**Table: mean nearest-neighbour distance and band gap, crystals of space group Pm**

Table of mean nearest-neighbour distance and band gap, calculated with r2SCAN in the unnamed code, covering 11 crystals of space group Pm. The mean atomic mass is not a calculated result but follows from the formula.

\begin{tabular}{lrrr}
\hline
crystal & mean atomic mass (u) & mean nearest-neighbour distance (Å) & band gap (eV) \\
\hline
ZrHf4Ti2IrSi8 & 82.4 & 2.5299 & 0.00 \\
PdRu3Si2Ge2 & 76.4 & 2.4405 & 0.00 \\
Ni3IrSiGe3 & 76.8 & 2.3480 & 0.00 \\
Si2Ge3SnPbC & 76.5 & 2.2404 & 0.00 \\
PdPt3TeO3 & 108.4 & 2.1248 & 0.00 \\
MgScGaSnN4 & 39.2 & 2.0146 & 1.67 \\
Hf5GeN8 & 76.9 & 1.9947 & 1.69 \\
ScAl2GaN4 & 28.1 & 1.9160 & 3.72 \\
SiGeSnN4 & 39.4 & 1.8150 & 2.22 \\
Li4Mn3FeAs4O16 & 28.7 & 1.8150 & 0.74 \\
Si4GePbN8 & 36.0 & 1.7656 & 1.91 \\
\hline
\end{tabular}

The band gap broadly runs against the mean nearest-neighbour distance: a larger mean nearest-neighbour distance usually comes with a smaller band gap. Compare Hf5GeN8 with Li4Mn3FeAs4O16: Hf5GeN8 has the larger mean nearest-neighbour distance (1.9947 Å against 1.8150 Å) but the larger band gap (1.69 eV against 0.74 eV). A further case: mean nearest-neighbour distance is 1.9160 Å for ScAl2GaN4 and 1.7656 Å for Si4GePbN8, so ScAl2GaN4 has the larger mean nearest-neighbour distance. Even so, the band gap of ScAl2GaN4 (3.72 eV) is larger than that of Si4GePbN8 (1.91 eV).